Crystals of space group Amm2 and their minimum direct gaps

The table below holds 6 crystals of space group Amm2. Its columns give the minimum direct gaps. The values come from calculations with SCAN in VASP 6.6.1. Before these calculations, all structures had been relaxed with rev-vdW-DF2. Mean atomic mass needs no calculation of the crystal. The formula fixes it.

\begin{tabular}{lrr}
\hline
crystal & mean atomic mass (u) & minimum direct gap (eV) \\
\hline
SnPbNF & 89.73 & 1.33 \\
Sn6SeS5 & 79.29 & 0.34 \\
Sn6SeO5 & 72.60 & 1.13 \\
CrWO6 & 41.48 & 1.82 \\
CrMoO6 & 30.49 & 2.04 \\
AlB7N8 & 13.42 & 3.47 \\
\hline
\end{tabular}

A higher mean atomic mass usually means a smaller minimum direct gap in this table. The link is a tendency, not an exact one. SnPbNF and Sn6SeS5 do not fit the tendency. SnPbNF has a higher mean atomic mass (89.73 u, against 79.29 u for Sn6SeS5). Its minimum direct gap is larger all the same (1.33 eV, against 0.34 eV). The largest minimum direct gap in the table is that of AlB7N8. The smallest is that of Sn6SeS5. The 3 crystals that contain tin have a mean minimum direct gap of 0.93 eV. The others have a mean of 2.44 eV.